# Minimum optical phonon frequency and elastic constant C12 in a set of crystals that contain tellurium

The values in the following table are minimum optical phonon frequency and elastic constant C12 for 15 crystals that contain tellurium, all computed with PET-OMAD-S in UPET.

| crystal | min. optical phonon at Γ (cm⁻¹) | C12 (GPa) |
|---|---|---|
| Li2Te (antifluorite) | 253 | 19.41 |
| MoTe3O12 (R-3) | 92 | 26.47 |
| KYTe2 (R-3m) | 92 | 15.05 |
| Mg4TeSe3 (P-43m) | 55 | 38.19 |
| KLiTe (P6_3/mmc) | 52 | 10.03 |
| KCuTe (P6_3/mmc) | 39 | 34.54 |
| Ge4SnTe2S3 (R3m) | 35 | 27.00 |
| Cd3Te2S (I-4m2) | 32 | 25.94 |
| ZnInBiTe (R3m) | 29 | 26.54 |
| TiCu2HgTe4 (I-42m) | 26 | 48.54 |
| ZnPb2Te3 (P-3m1) | 16 | 41.63 |
| BaTaTe3 (P6_3/mmc) | -27 | 35.96 |
| Al3CuTe2S3 (P-62m) | -53 | 265.51 |
| PtPbTeSe (P4/mmm) | -69 | 109.74 |
| ZnTeO4 (F-43m) | -126 | 60.81 |

There is a tendency for the minimum optical phonon frequency to go down as the elastic constant C12 goes up, with some exceptions. Compare Mg4TeSe3 and Cd3Te2S: elastic constant C12 38.19 GPa and 25.94 GPa, minimum optical phonon frequency 55 cm⁻¹ and 32 cm⁻¹. Here the crystal with the higher elastic constant C12 has the higher minimum optical phonon frequency, against the trend. Of all entries, Li2Te shows the highest minimum optical phonon frequency (253 cm⁻¹) and ZnTeO4 the lowest (-126 cm⁻¹). When the table shows a phonon frequency below zero, it should be read as imaginary. That points to a structure that is not stable as it stands in this form.